Listed are 16 crystals of three elements with their minimum direct gap and mean nearest-neighbour distance, as calculated with vdW-DF-C09 in SIESTA. Mean atomic masses follow from the chemical formulas and are not results of the calculations.

| crystal | minimum direct gap (eV) | mean atomic mass (u) | mean nearest-neighbour distance (Å) |
|---|---|---|---|
| AlIn3As4 (P-43m) | 0.17 | 83.89 | 2.553 |
| PSeS (C2/m) | 0.59 | 47.34 | 2.265 |
| Ge3Te2Se (P3m1) | 0.64 | 92.01 | 2.822 |
| Li3SnC2 (Imm2) | 0.67 | 27.26 | 1.955 |
| Mo2Te3Se (Pmn2_1) | 0.81 | 108.95 | 2.649 |
| InAlN2 (P3m1) | 0.93 | 42.45 | 1.967 |
| AgNbO3 (cubic perovskite) | 1.52 | 49.75 | 2.146 |
| Al6AsP5 (P3m1) | 2.01 | 32.64 | 2.396 |
| Al2MoO6 (P-31m) | 2.09 | 27.32 | 1.907 |
| HfPtSi (half-Heusler) | 2.11 | 133.89 | 2.624 |
| BaTiO3 (P4mm) | 2.15 | 46.64 | 2.102 |
| SrTiO3 (cubic perovskite) | 2.22 | 36.70 | 2.112 |
| CaTiO3 (I4/mcm) | 2.37 | 27.19 | 2.037 |
| MgZnO2 (P4/mmm) | 2.80 | 30.42 | 2.126 |
| SrPbCl4 (P4/nmm) | 3.02 | 72.77 | 2.850 |
| SrHfO3 (P4/mbm) | 3.77 | 62.82 | 2.178 |

The mean nearest-neighbour distance is largest for SrPbCl4, at 2.850 Å, and smallest for Al2MoO6, at 1.907 Å. Crystals with a larger mean nearest-neighbour distance mostly have a higher mean atomic mass. The trend does not hold for Al6AsP5 and AgNbO3. With 2.396 Å against 2.146 Å, the mean nearest-neighbour distance of Al6AsP5 is larger, while its mean atomic mass, 32.64 u against 49.75 u, is lower.